What follows is a table of 14 crystals that contain lead together with their band gap, maximum zone-centre phonon frequency without LO shift and volume per atom. The values are not measured but calculated, using r2SCAN+rVV10 as implemented in the unnamed plane-wave code.

| crystal | structure | band gap (eV) | max. phonon at Γ, no LO shift (cm⁻¹) | volume per atom (Å³) |
|---|---|---|---|---|
| PbSO4 | Pmn2_1 | 4.676 | 1126 | 14.5 |
| SiPbN2 | P3m1 | 1.220 | 952 | 15.2 |
| ScPb2SbO6 | P4/mmm | 2.743 | 802 | 13.3 |
| ZrTiPb2O6 | Pmm2 | 2.687 | 729 | 13.6 |
| Zr2Pb3O7 | I4/mmm | 2.422 | 712 | 15.0 |
| La2SnPbO6 | R-3 | 2.469 | 619 | 15.7 |
| ZnPb3O4 | P4/mmm | 0.000 | 580 | 17.0 |
| ZnPb3O4 | I4mm | 2.048 | 549 | 18.7 |
| AlPbTe3 | P-31m | 0.000 | 249 | 31.5 |
| PbAs2Te2Se2 | R-3m | 0.537 | 214 | 27.2 |
| Pb3SeS2 | Immm | 0.557 | 207 | 27.1 |
| ZnPbTe2 | P6_3mc | 0.701 | 189 | 32.6 |
| Pb2SeS | P4/nmm | 0.536 | 185 | 27.6 |
| Pb2Bi2Te5 | P-3m1 | 0.000 | 139 | 35.2 |

The volumes per atom range from 13.3 Å³ for ScPb2SbO6 up to 35.2 Å³ for Pb2Bi2Te5. A tendency can be seen between the two properties, in that a higher maximum zone-centre phonon frequency without LO shift usually comes with a smaller volume per atom.

A departure from this tendency is seen for PbSO4 and ScPb2SbO6. Of the two, PbSO4 has the higher maximum zone-centre phonon frequency without LO shift, 1126 cm⁻¹ compared with 802 cm⁻¹, whereas its volume per atom, 14.5 Å³, is larger than the 13.3 Å³ of ScPb2SbO6. The comparison of SiPbN2 with ZrTiPb2O6 also runs against the trend. With a maximum zone-centre phonon frequency without LO shift of 952 cm⁻¹, SiPbN2 exceeds the 729 cm⁻¹ of ZrTiPb2O6 and thus has the higher maximum zone-centre phonon frequency without LO shift, but its volume per atom (15.2 Å³) is larger than the value of 13.6 Å³ obtained for ZrTiPb2O6. The 4 crystals that contain tellurium have a mean volume per atom of 31.6 Å³, whereas the others average 17.8 Å³. Calculations of this kind do not show whether all of these crystals can actually be made, and some of them exist only on paper.